For 11 crystals that contain carbon we calculated the density of states near the Fermi level, formation energy and volume per atom with PBE, using the unnamed plane-wave code. The results are collected in the table below. The mean atomic mass in the table is not a calculated result. It follows directly from the formula.

```
crystal     structure  DOS within 0.2 eV of the Fermi level (states/eV per atom)  formation energy (eV/atom)  mean atomic mass (u)  volume per atom (Å³)
Hf2InC       P6_3/mmc                                                        0.2                     -0.7349                   121                 17.84
Ge2SnPb3C2       P3m1                                                        0.2                      0.9194                   114                 25.23
ZrHf3As3C        Amm2                                                        0.4                     -0.9055                   108                 18.25
TaAlWC            R3m                                                        0.7                     -0.1972                   101                 14.25
Ta2NbCN2           Pm                                                        0.2                     -0.8730                    82                 11.79
TiNbInC        P6_3mc                                                        0.4                     -0.6223                    67                 15.49
TaVC2            R-3m                                                        0.4                     -0.5528                    64                 10.16
TiWC2          P4/mmm                                                        0.4                     -0.4833                    64                 10.24
TaCrMoC3         P3m1                                                        0.5                     -0.1421                    61                 10.15
ZnNi3C          Pm-3m                                                        0.8                     -0.0830                    51                 10.73
Fe8CN           Fm-3m                                                        1.2                      0.0396                    47                 10.80
```

The largest volume per atom in the table belongs to Ge2SnPb3C2, and the smallest volume per atom belongs to TaCrMoC3. Sorting by volume per atom and by mean atomic mass gives broadly similar orders, since crystals with a larger volume per atom tend to have a higher mean atomic mass. A counterexample: Fe8CN (volume per atom 10.80 Å³, mean atomic mass 47 u) and TaVC2 (volume per atom 10.16 Å³, mean atomic mass 64 u). The volume per atom of Fe8CN is larger, yet its mean atomic mass is lower. Expect PBE volumes to be a little too large and the corresponding densities a little too small.